# Minimum optical phonon frequency and bulk modulus of crystals of space group R3m

In the following table, 6 crystals of space group R3m are compared by their minimum optical phonon frequency and bulk modulus. These values come from calculations with PET-OMAD-S in UPET 0.3.1.

```
crystal      min. optical phonon at Γ (cm⁻¹)  bulk modulus (GPa)
Mg3Hg4Se5S2                             14.6                50.2
In3Au2Bi                                29.7                65.4
Ga5AsP2N2                               47.9                96.3
Ga4Sb2AsP                               36.6                57.1
Ga2In3N5                                54.8               144.4
Al4SbAs2P                               47.3                65.3
```

The highest minimum optical phonon frequency is found for Ga2In3N5 and the lowest for Mg3Hg4Se5S2, with values of 54.8 cm⁻¹ and 14.6 cm⁻¹. On the whole, the minimum optical phonon frequency tends to be higher where the bulk modulus is higher. An exception is In3Au2Bi: its bulk modulus is higher than that of Ga4Sb2AsP (65.4 GPa against 57.1 GPa), yet its minimum optical phonon frequency is lower (29.7 cm⁻¹ against 36.6 cm⁻¹). For the crystals that contain gallium, 3 in total, the mean minimum optical phonon frequency is 46.4 cm⁻¹. For the rest it is 30.5 cm⁻¹. With 65.4 GPa and 65.3 GPa, In3Au2Bi and Al4SbAs2P are very close in bulk modulus. Their minimum optical phonon frequency, however, is 29.7 cm⁻¹ for In3Au2Bi and 47.3 cm⁻¹ for Al4SbAs2P.